### Crystals of three elements: calculated minimum direct gap and maximum atomic spin moment

Here we look at 6 crystals of three elements. Their minimum direct gap and maximum atomic spin moment, as listed below, are results of calculations with PBE+rVV10L, performed in VASP 6.6.1. It should be mentioned that the crystal structures were taken from an earlier relaxation with PBE. The mean atomic mass is included for comparison. It is fixed by the formula and is not a computed result.

| crystal | minimum direct gap (eV) | mean atomic mass (u) | max. spin moment of an atom (μB) |
|---|---|---|---|
| VIrO3 (R3c) | 0.48 | 58.2 | 1.7 |
| TiVO3 (R3c) | 0.56 | 29.4 | 1.8 |
| Mn2PCl (P-6m2) | 0.54 | 44.1 | 3.7 |
| Mn2AsCl (P-6m2) | 0.82 | 55.1 | 3.9 |
| Mn2SbCl (P-6m2) | 0.47 | 66.8 | 4.0 |
| Mn2BiCl (P-6m2) | 0.27 | 88.6 | 4.0 |

In most cases, a crystal whose mean atomic mass is higher has a minimum direct gap that is smaller. The trend does not hold for Mn2AsCl and TiVO3. Although the mean atomic mass of Mn2AsCl is higher (55.1 u compared with 29.4 u), its minimum direct gap of 0.82 eV is larger than the 0.56 eV of TiVO3.